**The density of states near the Fermi level, outward shift of the neighbours, maximum shift of a host atom and maximum atomic spin moment of iron vacancies**

The table lists the density of states near the Fermi level, outward shift of the neighbours, maximum shift of a host atom and maximum atomic spin moment of 6 iron vacancies. All values were calculated with PBE in VASP 6.6.1.

| crystal | crystal structure | defect | DOS within 0.4 eV of the Fermi level (states/eV per atom) | mean outward shift of neighbours (Å) | max. shift of a host atom (Å) | max. spin moment of an atom (μB) |
|---|---|---|---|---|---|---|
| LuVFeO4 | R3m | Fe vacancy, cell of 27 atoms | 0.632 | 0.23 | 0.25 | 3.648 |
| GeFe2O4 | spinel | Fe vacancy, cell of 27 atoms | 0.331 | 0.10 | 0.22 | 3.763 |
| Fe3N | P6_322 | Fe vacancy, cell of 23 atoms | 0.882 | 0.01 | 0.10 | 2.172 |
| Fe6NiPt | P4/mmm | Fe vacancy (next to 10 Fe and 4 Pt), cell of 31 atoms | 0.977 | -0.02 | 0.05 | 2.856 |
| FePd | P4/mmm | Fe vacancy, +1.2% biaxial strain in the (001) plane, cell of 31 atoms | 0.865 | -0.01 | 0.04 | 3.075 |
| FeNi3 | Cu3Au type | Fe vacancy, cell of 31 atoms | 0.889 | -0.02 | 0.02 | 2.904 |

The density of states near the Fermi level of the Fe vacancy in Fe6NiPt is 0.977 states/eV per atom, the highest in the table. The density of states near the Fermi level of the Fe vacancy in GeFe2O4 is 0.331 states/eV per atom, the lowest. Most crystals with a larger outward shift of the neighbours have a lower density of states near the Fermi level. The rule is not strict. The Fe vacancy in LuVFeO4 does not fit the pattern when set beside the Fe vacancy in GeFe2O4. Its outward shift of the neighbours is larger (0.23 Å against 0.10 Å). Its density of states near the Fermi level is higher (0.632 states/eV per atom against 0.331 states/eV per atom).